The table below collects the elastic constant C12, elastic constant C13 and mean nearest-neighbour distance of 7 crystals that contain magnesium, all of which were calculated with PET-OMat-S in UPET.

| crystal | structure | C12 (GPa) | C13 (GPa) | mean nearest-neighbour distance (Å) |
|---|---|---|---|---|
| Mg2Bi | P6/mmm | 53 | -2.3 | 3.1230 |
| MgCuPI | P4/mmm | 84 | 29.0 | 2.7269 |
| MgIrSb2 | R3m | 107 | 45.1 | 2.6129 |
| MgFeCuMo | P4mm | 50 | 96.5 | 2.6116 |
| Mg2Zn5CdSe8 | R3m | 37 | 30.8 | 2.5117 |
| MgHgS2 | R3m | 41 | 34.2 | 2.5025 |
| MgSi2GeAs4 | I-4 | 50 | 39.8 | 2.4600 |

In most cases, a crystal whose mean nearest-neighbour distance is larger than that of another also has the higher elastic constant C12 of the two, though some pairs depart from this pattern. Mg2Bi runs against this tendency: its mean nearest-neighbour distance of 3.1230 Å is larger than that of MgIrSb2 (2.6129 Å), yet its elastic constant C12, 53 GPa, is lower than the 107 GPa found for MgIrSb2. MgIrSb2 and MgFeCuMo share almost the same mean nearest-neighbour distance (2.6129 Å as against 2.6116 Å), and yet the elastic constant C12 of MgIrSb2, 107 GPa, stands clearly apart from the 50 GPa of MgFeCuMo.